**Computed values of Fermi velocity, volume per atom and density for crystals that contain silver**

Calculations with optB88-vdW in SIESTA were carried out for 6 crystals that contain silver. The table gives the resulting Fermi velocity, volume per atom and density.

| crystal | mean Fermi velocity (×10⁵ m/s) | volume per atom (Å³) | density (g/cm³) |
|---|---|---|---|
| LaAg (CsCl type) | 4.5 | 27.341 | 7.49 |
| ZrAg (P4/nmm) | 5.0 | 20.174 | 8.19 |
| NiCu2Ag (I4/mmm) | 5.7 | 13.075 | 9.32 |
| TaAg (P4/nmm) | 4.3 | 18.059 | 13.28 |
| NiAgAu2 (F-43m) | 5.4 | 16.136 | 14.42 |
| BeAgPt2 (Heusler) | 10.3 | 14.584 | 14.43 |

In most cases, a crystal with a larger volume per atom has a lower Fermi velocity. LaAg and TaAg run against this tendency. LaAg has the larger volume per atom of the two (27.341 Å³ against 18.059 Å³), yet its Fermi velocity is higher (4.5 ×10⁵ m/s against 4.3 ×10⁵ m/s). BeAgPt2 shows the highest Fermi velocity, 10.3 ×10⁵ m/s, whereas TaAg shows the lowest, 4.3 ×10⁵ m/s.